Lattice parameter b and lattice parameter c in a set of crystals of space group P2 that contain chlorine

Here we look at 14 crystals of space group P2 that contain chlorine. Their lattice parameter b and lattice parameter c were calculated with PBE+D3(BJ) in GPAW 26.7.0 and are given in the table.

```
crystal     b (Å)  c (Å)
TaAlCl8     8.088   6.03
TaInCl8     7.786   6.07
HfVCl8      7.184   6.18
HfTiCl8     7.291   6.21
YTaCl8      7.396   6.23
ZrHfCl8     7.371   6.31
ZrSnCl8     7.342   6.32
HfSnCl8     7.343   6.32
TaAsCl8     7.322   6.33
YTaBr4Cl4   7.661   6.38
ZrBr2Cl2    7.640   6.43
ZrHfBr4Cl4  7.640   6.44
TaBiCl8     7.616   6.50
TaSbCl8     7.436   6.56
```

The lattice parameter c spans from 6.03 Å for TaAlCl8 to 6.56 Å for TaSbCl8. In this table the lattice parameter c and the lattice parameter b are not related in any clear way. The series TaAsCl8 6.33 Å, TaSbCl8 6.56 Å, TaBiCl8 6.50 Å swaps one element for the next one down its group, and the lattice parameter c goes up at some steps and down at others. Among the crystals that contain bromine, 3 in all, the mean lattice parameter c is 6.42 Å, while the remaining crystals average 6.28 Å.